Using the unnamed code at the PBE level, we calculated the mean nearest-neighbour distance and density of 8 crystals of three elements. The table summarizes the results. Unlike the other columns, the mean atomic mass comes directly from the formula, not from the calculations.

| crystal | mean atomic mass (u) | mean nearest-neighbour distance (Å) | density (g/cm³) |
|---|---|---|---|
| Ge2N2O (Imm2) | 38 | 1.81 | 4.41 |
| NbMoO5 (Amm2) | 38 | 1.91 | 4.64 |
| ZrSnO4 (P2_1) | 46 | 1.95 | 2.68 |
| ReMoO6 (Cmmm) | 47 | 1.89 | 5.24 |
| NiGeC (half-Heusler) | 48 | 2.27 | 6.58 |
| ZnGaCu2 (P4/mmm) | 66 | 2.62 | 8.12 |
| Cu3AgPt (R3m) | 99 | 2.60 | 11.68 |
| ZnHg4S5 (R3m) | 103 | 2.52 | 6.70 |

In most cases, the mean atomic mass is higher where the mean nearest-neighbour distance is larger. The trend does not hold for ZnGaCu2 and ZnHg4S5. Although the mean nearest-neighbour distance of ZnGaCu2 is larger (2.62 Å versus 2.52 Å), its mean atomic mass, 66 u, is lower than that of ZnHg4S5, 103 u.